Calculated surface energy and mean nearest-neighbour distance for films with (11-20) faces

Below you'll find surface energy and mean nearest-neighbour distance for 12 films with (11-20) faces. These are calculated values. I used MACE 0.3.16 with MACE-MPA-0.

| crystal | crystal structure | film | surface energy (J/m²) | mean nearest-neighbour distance (Å) |
|---|---|---|---|---|
| VB2(11-20) | P6/mmm | 6.0 Å | 3.116 | 1.8760 |
| MoN(11-20) | P6_3/mmc | 4.3 Å | 1.977 | 2.0288 |
| WSiN2(11-20) | P3m1 | 4.3 Å | 1.938 | 1.8078 |
| Al3PtIr(11-20) | P3m1 | 8.4 Å | 1.458 | 2.5044 |
| Ni2Ge(11-20) | P6_3/mmc | 4.0 Å | 1.290 | 2.4698 |
| LaLuO3(11-20) | P3m1 | 5.6 Å | 1.117 | 2.1753 |
| ScZnInO4(11-20) | R3m | 6.8 Å | 0.979 | 2.0086 |
| AlAg(11-20) | WC type | 7.4 Å | 0.826 | 2.7196 |
| Al2InAsP2(11-20) | P3m1 | 10.0 Å | 0.637 | 2.3904 |
| Ga3Sb2As(11-20) | P3m1 | 8.5 Å | 0.421 | 2.5650 |
| Al2BiAs(11-20) | P3m1 | 4.2 Å | 0.360 | 2.5161 |
| TlBiSe2(11-20) | R-3m | 8.6 Å | 0.239 | 2.8647 |

Crystals with a higher surface energy mostly have a smaller mean nearest-neighbour distance. It's a tendency, not a rule. ScZnInO4(11-20) and Al3PtIr(11-20) are a counterexample. With 1.458 J/m² against 0.979 J/m², Al3PtIr(11-20) has the higher surface energy. But its mean nearest-neighbour distance is larger: 2.5044 Å, against 2.0086 Å for ScZnInO4(11-20). Another case is AlAg(11-20) against Al2BiAs(11-20). With 0.826 J/m² against 0.360 J/m², AlAg(11-20) has the higher surface energy. Even so, its mean nearest-neighbour distance is larger: 2.7196 Å for AlAg(11-20) and 2.5161 Å for Al2BiAs(11-20).